Ionisation energy, electron affinity and band gap, computed for films that contain oxygen

The following table gives ionisation energy, electron affinity and band gap for 10 films that contain oxygen, as calculated by the unnamed code at the r2SCAN level. All structures had been relaxed beforehand using PBEsol.

```
crystal        crystal structure                     film  ionisation energy (eV)  electron affinity (eV)  band gap (eV)
HfTiO4(001)                 P2/c                    5.1 Å                   6.336                     3.0           3.36
CdTiO3(10-11)                R-3                   13.0 Å                   6.433                     3.1           3.30
Mg3ZnO4(110)              P4/mmm                    8.5 Å                   4.962                     1.9           3.03
GeTe2O6(010)              P2_1/c                   10.3 Å                   7.116                     4.1           3.00
Hf2SeO3(001)                   –  10 Å, Se at the surface                   6.924                     4.3           2.64
ScInO3(11-20)                R3c                    8.1 Å                   6.835                     4.3           2.57
GaInO3(100)                    –  13 Å, In at the surface                   7.024                     4.6           2.47
Ca3CdO4(110)              P4/mmm                    7.1 Å                   4.282                     1.9           2.37
MgZn3O4(010)                  Cm                    8.1 Å                   6.047                     3.9           2.19
Na2PbO2(010)          P2_12_12_1                    6.8 Å                   3.827                     2.1           1.70
```

In most cases, the higher the ionisation energy, the larger the electron affinity. One exception: ionisation energy is 4.962 eV for Mg3ZnO4(110) and 3.827 eV for Na2PbO2(010), while electron affinity is 1.9 eV for Mg3ZnO4(110) and 2.1 eV for Na2PbO2(010), so the electron affinity of Mg3ZnO4(110) is smaller despite its higher ionisation energy.